Calculated quantities: formation energy and mean nearest-neighbour distance. Set: 14 crystals that contain indium. Method: PET-MAD-S 1.6. Program: UPET. The mean atomic mass is not a calculated result. It follows directly from the chemical formula.

| crystal | mean atomic mass (u) | formation energy (eV/atom) | mean nearest-neighbour distance (Å) |
|---|---|---|---|
| La3InN (Pm-3m) | 109 | −1.07 | 2.765 |
| InB2N3 (Cmc2_1) | 30 | −0.69 | 1.683 |
| InAu3 (Fm-3m) | 176 | −0.08 | 2.888 |
| AlInS3 (R32) | 48 | −0.97 | 2.457 |
| Al2InAsP2 (Imm2) | 51 | −0.57 | 2.428 |
| Sc3AlInN5 (I4mm) | 35 | −1.53 | 2.128 |
| InPd4Ge (P-6m2) | 102 | −0.44 | 2.621 |
| AlIn2As2P (Imm2) | 73 | −0.45 | 2.521 |
| YAl4InN6 (P3m1) | 33 | −1.24 | 1.931 |
| Sc6AlIn3N10 (Pm) | 39 | −1.42 | 2.210 |
| Mg2In3Ag3 (P-6m2) | 90 | −0.12 | 2.956 |
| GaIn3As4 (Pm) | 89 | −0.37 | 2.559 |
| InCu2Ag (P4/mmm) | 87 | 0.04 | 2.725 |
| Sc2AlIn2N5 (Imm2) | 42 | −1.06 | 2.186 |

Mean nearest-neighbour distance ranges from 1.683 Å for InB2N3 to 2.956 Å for Mg2In3Ag3. Crystals with a higher mean atomic mass mostly have a larger mean nearest-neighbour distance as well. La3InN and Mg2In3Ag3 deviate from this tendency. La3InN has the higher mean atomic mass of the two (109 u against 90 u), yet its mean nearest-neighbour distance is smaller than that of Mg2In3Ag3 (2.765 Å against 2.956 Å).